### Results for crystals that contain silicon: volume per atom and density

Below are the volume per atom and density of 9 crystals that contain silicon. They were calculated, not measured. The method was PBE, and the program was VASP. Mean atomic masses come from the formulas alone. No calculation was needed for them.

```
crystal   structure  mean atomic mass (u)  volume per atom (Å³)  density (g/cm³)
BaY3Si        P-6m2                    86                 35.00            4.100
Si2Sb2Se      P-3m1                    76                 22.87            5.499
SiBr5         P-62m                    71                 28.53            4.148
HfSi3         Fm-3m                    66                 16.79            6.496
Si6I          Pm-3m                    42                 27.66            2.534
Si4F           P6mm                    26                 22.96            1.900
Si7B         P6/mmm                    26                 18.84            2.285
Al2SiF2      P4/mmm                    24                 16.20            2.461
SiF       rock salt                    24                 15.83            2.469
```

- The table shows a tendency. A higher mean atomic mass usually comes with a larger volume per atom.
- HfSi3 does not fit this pattern when set beside Si4F. Its mean atomic mass is higher, 66 u against 26 u. Its volume per atom is smaller, 16.79 Å³ against 22.96 Å³.
- Sorted by volume per atom, the table starts with SiF at 15.83 Å³. It ends with BaY3Si at 35.00 Å³.